**Table of elastic constant C13, formation energy, transverse speed of sound and refractive index for crystals of three elements**

This file holds elastic constant C13, formation energy, transverse speed of sound and refractive index for 7 crystals of three elements. The values come from PBE calculations run in VASP 6.6.1.

\begin{tabular}{lrrrrr}
\hline
crystal & structure & C13 (GPa) & formation energy (eV/atom) & transverse speed of sound (km/s) & long-wavelength refractive index \\
\hline
AlBO3 & R-3c & 82.6 & -2.7107 & 6.227 & 1.793 \\
MgSiO3 & R-3 & 70.4 & -2.7189 & 5.683 & 1.776 \\
AlInO3 & R3c & 81.3 & -2.2349 & 3.974 & 2.056 \\
LaAlO3 & R-3c & 85.2 & -3.3180 & 3.141 & 2.169 \\
BaMg2As2 & P-3m1 & 24.1 & -0.9480 & 2.855 & 3.051 \\
Zn3SeS2 & P3m1 & 36.5 & -0.7605 & 2.642 & 2.528 \\
ZnSnCl6 & R-3 & 18.5 & -0.9144 & 2.039 & 2.073 \\
\hline
\end{tabular}

As a rule of thumb, a higher transverse speed of sound comes with a higher elastic constant C13 in this table. Some crystals do not follow it. MgSiO3 is an exception. Its transverse speed of sound is higher than that of LaAlO3 (5.683 km/s against 3.141 km/s). Yet its elastic constant C13 is lower: 70.4 GPa against 85.2 GPa.